## Calculated mean nearest-neighbour distance, elastic constant C44 and elastic constant C11 of crystals of space group P4/nmm

The following table presents calculated values of the mean nearest-neighbour distance, elastic constant C44 and elastic constant C11 for 7 crystals of space group P4/nmm. The calculations were performed in the unnamed plane-wave code with rVV10.

| crystal | mean nearest-neighbour distance (Å) | C44 (GPa) | C11 (GPa) |
|---|---|---|---|
| SrCdPF | 2.62 | 26 | 118.02 |
| SnO | 2.27 | 24 | 89.70 |
| TiNbSe | 2.69 | 22 | 195.43 |
| GeSnO2 | 2.19 | 22 | 95.80 |
| GeO | 2.11 | 22 | 97.91 |
| CaCdPF | 2.55 | 17 | 123.29 |
| CdPbPF | 2.66 | 6 | 105.60 |

The mean nearest-neighbour distance and the elastic constant C11 tend to increase together: crystals with a larger mean nearest-neighbour distance mostly show a higher elastic constant C11. The tendency does not hold for SnO and GeO. The mean nearest-neighbour distance is 2.27 Å for SnO and 2.11 Å for GeO, but the elastic constant C11 of SnO, 89.70 GPa, is lower than the 97.91 GPa of GeO. Among these crystals, the mean nearest-neighbour distance is largest for TiNbSe (2.69 Å) and smallest for GeO (2.11 Å).